We calculate the formation energy and lattice parameter a of 9 crystals of space group Im-3 with PBE in VASP, and the table below gives the results. The column of mean atomic masses needs no calculation, since the formula fixes it.

```
crystal      mean atomic mass (u)  formation energy (eV/atom)  a (Å)
CaTi4Cu3O12                    31                      −2.309  7.460
CoP3                           38                      −0.525  7.718
TbCo4P12                       45                      −0.553  7.795
PrFe4As12                      74                      −0.376  8.359
ErCo4As12                      77                      −0.349  8.369
CaNi4Sb12                     102                      −0.218  9.315
Lu12InNi6                     135                      −0.406  9.463
Ni4SnBi12                     168                       0.005  9.706
Tb12Mn6Pb                     129                       0.037  9.795
```

- Crystals with a higher mean atomic mass mostly have a larger lattice parameter a as well.
- Lu12InNi6 and Tb12Mn6Pb go against this tendency: Lu12InNi6 has the higher mean atomic mass (135 u against 129 u), yet its lattice parameter a is smaller, 9.463 Å against 9.795 Å.
- We split the table into the 3 crystals that contain nickel and the others. The mean lattice parameter a is 9.495 Å for the first group and 8.249 Å for the second.